## Computed elastic constant C44, bulk modulus, elastic constant C11 and minimum direct gap of selected crystals of space group R3

9 crystals of space group R3 are listed below with their elastic constant C44, bulk modulus, elastic constant C11 and minimum direct gap. All values were calculated with PBE in VASP.

\begin{tabular}{lrrrr}
\hline
crystal & C44 (GPa) & bulk modulus (GPa) & C11 (GPa) & minimum direct gap (eV) \\
\hline
Ag6MoSiO8 & 13 & 44 & 52.85 & 0.930 \\
Zr3Si3N8 & 66 & 150 & 200.82 & 2.443 \\
Li2HfWO6 & 90 & 120 & 215.84 & 3.146 \\
Li2NbAsO6 & 17 & 85 & 226.60 & 2.873 \\
Li2NbPO6 & 18 & 91 & 266.74 & 3.273 \\
Sc3AlO6 & 90 & 181 & 328.82 & 4.402 \\
Mg2SiSnO6 & 73 & 157 & 332.89 & 3.471 \\
MgZnSiGeO6 & 47 & 165 & 359.28 & 3.439 \\
AlGa3O6 & 81 & 205 & 372.61 & 3.206 \\
\hline
\end{tabular}

A higher elastic constant C11 mostly goes with a larger minimum direct gap in this table. AlGa3O6 runs against this: its elastic constant C11 is higher than that of Sc3AlO6 (372.61 GPa against 328.82 GPa), yet its minimum direct gap is smaller (3.206 eV against 4.402 eV). For Sc3AlO6 the minimum direct gap is 4.402 eV, the largest minimum direct gap listed. For Ag6MoSiO8 it is 0.930 eV, the smallest minimum direct gap listed. Of the listed crystals, 4 contain silicon. Their mean minimum direct gap is 2.571 eV, against 3.380 eV for the remainder.